**Calculated elastic constant C44 and density of states near the Fermi level of crystals of space group I4_1/amd**

In the table, calculated values of the elastic constant C44 and density of states near the Fermi level are given for 8 crystals of space group I4_1/amd. The calculations were performed with the unnamed plane-wave code at the r2SCAN level.

| crystal | C44 (GPa) | DOS within 0.2 eV of the Fermi level (states/eV per atom) |
|---|---|---|
| WB | 243 | 0.28 |
| MoB | 228 | 0.31 |
| MnB | 206 | 0.29 |
| TiNbC2 | 200 | 0.28 |
| TiB | 198 | 0.48 |
| HfNbC2 | 189 | 0.26 |
| HfTiC2 | 180 | 0.13 |
| ZrTiC2 | 164 | 0.13 |

The highest elastic constant C44 in the table is found for WB (243 GPa), and the lowest for ZrTiC2 (164 GPa). Where the elastic constant C44 is higher, the density of states near the Fermi level is mostly higher too. A departure from this tendency is seen for WB and TiB. Although the elastic constant C44 of WB (243 GPa) is higher than that of TiB (198 GPa), its density of states near the Fermi level is lower, at 0.28 states/eV per atom against 0.48 states/eV per atom. The 4 crystals that contain boron have a mean elastic constant C44 of 219 GPa, while the mean for the others is 183 GPa. Although TiNbC2 and TiB have almost equal elastic constants C44 (200 GPa and 198 GPa), a clear difference in the density of states near the Fermi level is found, with 0.28 states/eV per atom against 0.48 states/eV per atom.